### Band gaps for a set of crystals of space group I2_12_12_1

For 12 crystals of space group I2_12_12_1, the table shows the band gaps. These were obtained from r2SCAN calculations in VASP. The mean atomic mass in the table was not calculated. It is taken from the formula. Some of these crystals exist only on paper. Calculations like these do not show whether they can be made.

```
crystal      mean atomic mass (u)  band gap (eV)
LaTiNO2                      46.6            1.6
CdSiAsP                      61.6            1.5
ZnSiAsP                      49.8            1.4
ZnGeAsP                      61.0            1.2
HfSnS4                       70.9            0.9
CdAsP                        72.8            0.8
CdGeAsP                      72.7            0.6
Ga3CuAsPTe2                  79.2            0.5
SiSn                         73.4            0.5
ZnSnSbAs                     95.2            0.0
BeGeTeC                      55.3            0.0
HgSiSbAs                    106.3            0.0
```

Crystals with a higher mean atomic mass mostly have a smaller band gap. There are exceptions. CdAsP does not fit the pattern when set beside BeGeTeC. Its mean atomic mass is higher (72.8 u against 55.3 u). Its band gap is larger (0.8 eV against 0.0 eV).